Calculations with PBEsol in VASP gave the band gap, mean nearest-neighbour distance and electron affinity shown here. The table contains 11 films that contain iodine.

```
crystal,crystal structure,film,band gap (eV),mean nearest-neighbour distance (Å),electron affinity (eV)
PtI2(001),P2_1/c,6.7 Å,0.34,2.6065,5.16
AgI(110),rock salt,12.7 Å,0.74,2.8772,4.41
Cs2TeI6(111),Fm-3m,20.1 Å,1.27,3.1732,4.38
Hg2AsI(11-20),R3m,9.0 Å,1.28,2.5933,3.94
TlI(110),–,"15 Å, Tl at the surface",1.47,3.4960,3.92
Zn2PI(11-20),R3m,6.0 Å,2.00,2.3496,3.63
MgScSe2I(100),I-4m2,4.3 Å,1.70,2.5606,3.49
InI(010),–,"12 Å, In at the surface",1.30,3.1910,3.26
NaI(110),rock salt,4.5 Å,3.49,3.0187,2.33
LiI(110),rock salt,4.2 Å,3.83,2.6857,2.13
CsTlICl(110),P4mm,13.7 Å,2.87,3.1151,2.01
```

Among these crystals, the mean nearest-neighbour distance is largest for TlI(110) (3.4960 Å). It is smallest for Zn2PI(11-20) (2.3496 Å). No clear link between the mean nearest-neighbour distance and the electron affinity appears in these data.